The values of lattice parameter a and density in this table are calculated, not measured. They come from r2SCAN+rVV10 runs in VASP 6.6.1 for 8 crystals of space group P4/mmm that contain tellurium. The mean atomic mass needs no calculation. The formula fixes it.

```
crystal  a (Å)  density (g/cm³)  mean atomic mass (u)
GaInTe2  4.271            6.628                   110
Sn2TeSe  4.357            6.287                   111
Cd2TeSe  4.149            7.075                   108
TaTeF2   4.060            6.535                    87
Pb2TeSe  4.474            8.139                   155
Ge2TeSe  4.093            6.027                    88
AgBiTe2  4.370            8.068                   143
HgCdTe2  4.281            8.482                   142
```

A larger lattice parameter a usually goes with a higher mean atomic mass here. This is a tendency, not a strict rule. Sn2TeSe and HgCdTe2 do not fit the tendency. The lattice parameter a is 4.357 Å for Sn2TeSe and 4.281 Å for HgCdTe2. The mean atomic mass is 111 u for Sn2TeSe and 142 u for HgCdTe2, so the mean atomic mass of Sn2TeSe is lower. The lattice parameter a is largest for Pb2TeSe, with 4.474 Å. It is smallest for TaTeF2, with 4.060 Å.